Calculated change in volume per atom and maximum gap near the Fermi level of germanium-doped crystals

Listed below are change in volume per atom and maximum gap near the Fermi level for 16 germanium-doped crystals. None of the values is measured, since all come from r2SCAN calculations in VASP 6.6.1.

```
crystal    crystal structure                      defect  change in volume (%)  max. gap near the Fermi level (eV)
SrSnO3                  Imma  Ge-doped, cell of 30 atoms                  -2.7                                 2.3
GaSb             zinc blende  Ge-doped, cell of 32 atoms                  -1.6                                 0.4
Al3InSbP3               Pmm2  Ge-doped, cell of 32 atoms                  -1.1                                 0.7
SiO2                    C2/c  Ge-doped, cell of 36 atoms                   0.4                                 6.0
Na3AsSe3                 R3c  Ge-doped, cell of 28 atoms                   0.4                                 0.8
RuSi                   P2_13  Ge-doped, cell of 32 atoms                   0.6                                 0.3
CaZn2P2                P-3m1  Ge-doped, cell of 30 atoms                   0.7                                 0.8
Si5SnC6                   Cm  Ge-doped, cell of 36 atoms                   0.7                                 2.4
In5AsP4                  R3m  Ge-doped, cell of 30 atoms                   0.8                                 0.5
AlGaSbAs                 R3m  Ge-doped, cell of 28 atoms                   0.9                                 0.4
ScNbSi2O8              I-4m2  Ge-doped, cell of 36 atoms                   1.4                                 3.3
Sr3AlO4F              I4/mcm  Ge-doped, cell of 36 atoms                   1.7                                 3.6
Al2GaBP4                Pmm2  Ge-doped, cell of 32 atoms                   3.1                                 1.0
Mg3BN3              P6_3/mmc  Ge-doped, cell of 42 atoms                   4.3                                 0.7
HfSiO4              I4_1/amd  Ge-doped, cell of 36 atoms                   4.7                                 1.6
RbNa2BO3                Pmmn  Ge-doped, cell of 28 atoms                   6.0                                 1.9
```

Of the crystals listed, Ge-doped SiO2 has the largest maximum gap near the Fermi level, at 6.0 eV. The smallest maximum gap near the Fermi level belongs to Ge-doped RuSi, at 0.3 eV. Knowing the change in volume per atom of a crystal in this table says little about its maximum gap near the Fermi level. Averaged over the 6 crystals that contain oxygen, the maximum gap near the Fermi level is 3.1 eV. For the rest of the table the mean is 0.8 eV.